We computed the elastic constant C11 and shear modulus of 12 crystals of space group P3m1 that contain nitrogen at the PET-OMat-S level in UPET 0.3.1, and the table gathers the values.

```
crystal,C11 (GPa),shear modulus (GPa)
CrWMo2N4,501.3,182
Sc3Al2GaN6,250.0,64
Ta3NbC2N2,267.4,39
Al3Ga4BAs4N4,154.2,52
EuSnN2,111.9,19
Ta2CrMoN4,251.1,30
NbAl2Mo3N6,480.6,166
Sc3Ga5N8,257.8,67
AlSbPN,124.5,20
TiVMoN3,445.2,115
RuWN2,291.3,53
Al2B2P3N,223.2,81
```

CrWMo2N4 has the highest shear modulus in the table, at 182 GPa, and EuSnN2 has the lowest shear modulus, at 19 GPa. The shear modulus and the elastic constant C11 largely go together in this set: a higher shear modulus usually comes with a higher elastic constant C11. One departure concerns Al2B2P3N and Ta3NbC2N2. With 81 GPa, Al2B2P3N has a higher shear modulus than Ta3NbC2N2 with 39 GPa, but its elastic constant C11 is lower: 223.2 GPa compared with 267.4 GPa. Averaged over the 4 crystals that contain molybdenum, the shear modulus is 123 GPa. For the remaining crystals it is 49 GPa.